Crystals of space group C2/m: effective electron mass, effective hole mass and minimum direct gap

Each row is one of 6 crystals of space group C2/m. The effective electron mass, effective hole mass and minimum direct gap come from calculations with r2SCAN. The program was VASP. Structural relaxation was done first, with PBE+D3(BJ), not with the method used for the values here.

```
crystal   electron mass (mₑ)  hole mass (mₑ)  minimum direct gap (eV)
GaIn2Se3               0.202             0.3                      1.4
BiSeS                  0.263             0.5                      1.2
B2PN                   0.251             0.5                      1.3
HfSn2S6                0.727             0.6                      1.4
MgCdCl4                0.471             1.5                      4.8
AlCl3                  1.002             1.6                      5.9
```

Here minimum direct gap and effective hole mass mostly rise together. A larger minimum direct gap usually comes with a larger effective hole mass. GaIn2Se3 and BiSeS break the pattern. With 1.4 eV against 1.2 eV, GaIn2Se3 has the larger minimum direct gap. Its effective hole mass of 0.3 mₑ is smaller than the 0.5 mₑ of BiSeS.